Using GPAW at the r2SCAN level, we obtain the defect formation energy and gap between filled and empty levels of 6 point defects in crystals that contain selenium, listed in the table.

```
crystal     crystal structure                                                    defect  defect formation energy (eV)  gap between filled and empty levels (eV)
SnPb2Se3                P-3m1                              Sn vacancy, cell of 23 atoms                           1.4                                      0.00
VCu3Se4                 P-43m                              Cu vacancy, cell of 31 atoms                           1.0                                      0.00
CsRbTeSe4                  Cm         Te-on-Se antisite (site 2 of 2), cell of 28 atoms                           0.2                                      1.23
Cd4Te2SeS                 R3m                        S-on-Se antisite, cell of 32 atoms                           0.0                                      0.46
Cr2CdSe4               spinel                       Cd-on-Cr antisite, cell of 28 atoms                           1.8                                      0.00
Al8Te4SeS3                  –  Se-on-Te antisite (site 1 of 2), sheet, cell of 32 atoms                          -1.0                                      1.73
```

The defect formation energy is highest for the Cd-on-Cr antisite in Cr2CdSe4, at 1.8 eV, and lowest for the Se-on-Te antisite in Al8Te4SeS3, at -1.0 eV. In most cases a larger gap between filled and empty levels comes with a lower defect formation energy. A case that does not fit is the comparison of the Te-on-Se antisite in CsRbTeSe4 (gap between filled and empty levels 1.23 eV, defect formation energy 0.2 eV) with the S-on-Se antisite in Cd4Te2SeS (gap between filled and empty levels 0.46 eV, defect formation energy 0.0 eV), where the larger gap between filled and empty levels is accompanied by a higher defect formation energy. For the 3 crystals that contain tellurium, the mean defect formation energy is -0.3 eV, compared with 1.4 eV for the rest.